Crystals that contain aluminium compared by formation energy and elastic constant C44

SevenNet calculations with SevenNet-0 give the formation energy and elastic constant C44 of the 10 crystals that contain aluminium listed here.

| crystal | structure | formation energy (eV/atom) | C44 (GPa) |
|---|---|---|---|
| Al3GaH12 | R-3m | 0.00 | 17.2 |
| Al5CuAg | P-6m2 | -0.05 | 21.8 |
| Al4CuRu | P4/mmm | -0.34 | 25.4 |
| Al4Ni3Cu | P4/mmm | -0.57 | 38.3 |
| AlNi | CsCl type | -0.67 | 65.0 |
| AlInS3 | R3c | -0.74 | 27.4 |
| AlCuO2 | P3m1 | -1.66 | 13.3 |
| Al2GaInO6 | R32 | -2.30 | 65.8 |
| Sc2AlGaO6 | P-6m2 | -3.02 | 110.7 |
| LuAl3O6 | R3 | -3.15 | 95.8 |

A higher elastic constant C44 tends to go with a lower formation energy. Compared with AlCuO2, Al4CuRu has a higher elastic constant C44, 25.4 GPa against 13.3 GPa, but a higher formation energy, -0.34 eV/atom against -1.66 eV/atom. Crystals that contain oxygen (4 in total) average -2.53 eV/atom in formation energy, the others -0.40 eV/atom.